Volume per atom and density for crystals that contain selenium

I calculated the volume per atom and density of 8 crystals that contain selenium with PBE, using VASP, and put the results in the table below. The mean atomic mass isn't a calculated result. It follows directly from the formula.

| crystal | mean atomic mass (u) | volume per atom (Å³) | density (g/cm³) |
|---|---|---|---|
| CaSe (zinc blende) | 59.5 | 35.9 | 2.75 |
| CdSe (P2_12_12_1) | 95.7 | 34.6 | 4.59 |
| NbSnSe4 (P3m1) | 87.9 | 27.5 | 5.31 |
| KScSe2 (Pmmn) | 60.5 | 26.8 | 3.75 |
| BiSe (CsCl type) | 144.0 | 25.5 | 9.37 |
| Hf2SeS3 (P-4m2) | 88.7 | 23.9 | 6.16 |
| As3Se (P6_3/mmc) | 75.9 | 20.9 | 6.02 |
| Cu3Se (Cu3Au type) | 67.4 | 13.8 | 8.12 |

Of all the entries, CaSe comes out with the largest volume per atom (35.9 Å³), while the smallest volume per atom belongs to Cu3Se (13.8 Å³). The density and the volume per atom run against each other fairly well: a higher density mostly means a smaller volume per atom, with some exceptions. One case that doesn't fit is BiSe compared with As3Se. The density of BiSe is 9.37 g/cm³ and that of As3Se is 6.02 g/cm³, but the volume per atom of BiSe (25.5 Å³) is larger than the 20.9 Å³ of As3Se. The mean atomic mass explains it. For BiSe it is 144.0 u, compared with 75.9 u for As3Se, and that more than makes up for the larger volume per atom of BiSe.